The table lists the density and volume per atom of 10 crystals that contain tellurium, calculated with r2SCAN+rVV10 in the unnamed plane-wave code. The column for mean atomic mass followed from the composition alone and did not depend on the calculations.

```
crystal,structure,mean atomic mass (u),density (g/cm³),volume per atom (Å³)
AlSiTe3,P-31m,87.6,5.0,29.2
Be4Te3O,P-43m,54.4,5.1,17.6
Ge3TeS2,I4/mmm,68.3,5.2,21.9
Y2Ge2Te5,P-3m1,106.8,5.7,30.9
ZrTe5,Cmcm,121.5,5.9,34.0
Mo4Te5S3,Cm,93.2,6.7,23.1
BiSbTe2,P3m1,146.5,7.2,33.6
Re2Sn2Te7Se,P3m1,131.8,7.9,27.8
BiTe,P-3m1,168.3,8.0,34.9
Bi2TeSe,P3m1,156.1,8.0,32.4
```

A larger volume per atom was, as a rule, accompanied by a higher mean atomic mass. One deviation concerned Y2Ge2Te5 and Re2Sn2Te7Se. Although Y2Ge2Te5 had the larger volume per atom, with 30.9 Å³ against 27.8 Å³, its mean atomic mass (106.8 u) was lower than that of Re2Sn2Te7Se (131.8 u).